### Crystals of space group P4/nmm compared by density, band gap and volume per atom

With r2SCAN in the unnamed code, we calculate the density, band gap and volume per atom of 8 crystals of space group P4/nmm and list them below. The formula gives the mean atomic mass directly, independent of the calculations.

| crystal | mean atomic mass (u) | density (g/cm³) | band gap (eV) | volume per atom (Å³) |
|---|---|---|---|---|
| SiC | 20.0 | 2.927 | 0.00 | 11.37 |
| Ta2C | 124.6 | 15.534 | 0.00 | 13.32 |
| LaBeAsO | 59.7 | 5.672 | 1.34 | 17.48 |
| Al2As | 43.0 | 4.059 | 0.00 | 17.58 |
| SbP2 | 61.2 | 4.878 | 0.00 | 20.85 |
| BaMgPF | 52.9 | 3.958 | 2.13 | 22.20 |
| BaMgAsF | 63.9 | 4.568 | 1.96 | 23.22 |
| BaMgSbF | 75.6 | 4.812 | 1.57 | 26.09 |

Crystals with a larger band gap mostly have a larger volume per atom as well. LaBeAsO and SbP2 break the tendency. The band gap is larger for LaBeAsO (1.34 eV, against 0.00 eV), while the volume per atom is smaller for LaBeAsO (17.48 Å³, against 20.85 Å³). Another exception appears when we compare BaMgPF with BaMgSbF. Although BaMgPF shows the larger band gap (2.13 eV against 1.57 eV for BaMgSbF), its volume per atom is smaller, with 22.20 Å³ against 26.09 Å³.